The distance to the site's neighbours and change in volume per atom of 12 point defects in crystals that contain gallium are given below. Each value is a calculated result. The calculations used PET-OMat-S in UPET.

```
crystal	crystal structure	defect	mean distance to neighbours (Å)	change in volume (%)
Al2Ga2SbAs3	P-4m2	Ge-doped, cell of 32 atoms	2.4737	-1.48
SrAl2Ga2	C2/m	25% La	3.4585	-1.12
Al2GaSb3	P3m1	Zn-doped, cell of 36 atoms	2.6604	-0.16
AlGaAsN	R3m	Si-doped, cell of 28 atoms	1.8016	0.02
Zn3Ga2O6	R3m	5.56% N	2.0311	0.29
Al3Ga3As2P4	Pmm2	Ge-doped, cell of 24 atoms	2.4677	0.38
GaInSe2	P4/mmm	Sb-doped, cell of 32 atoms	2.9144	0.60
GaInAs2	R3m	25% Sn, +0.8% biaxial strain in the (0001) plane	2.6808	0.68
Al2Ga3InSb6	P3m1	Cd-doped, cell of 36 atoms	2.8143	0.82
Ga2O3	R-3c	16.7% N	2.0639	1.97
Ga4As3P	R3m	Bi-doped, cell of 32 atoms	2.6571	2.32
GaCuSe2	I-42d	Pb-doped, cell of 32 atoms	2.8876	5.02
```

Knowing the change in volume per atom does not help to predict the distance to the site's neighbours for these crystals. The largest distance to the site's neighbours belongs to SrAl2Ga2 with 25% La, with 3.4585 Å. The smallest belongs to Si-doped AlGaAsN, with 1.8016 Å.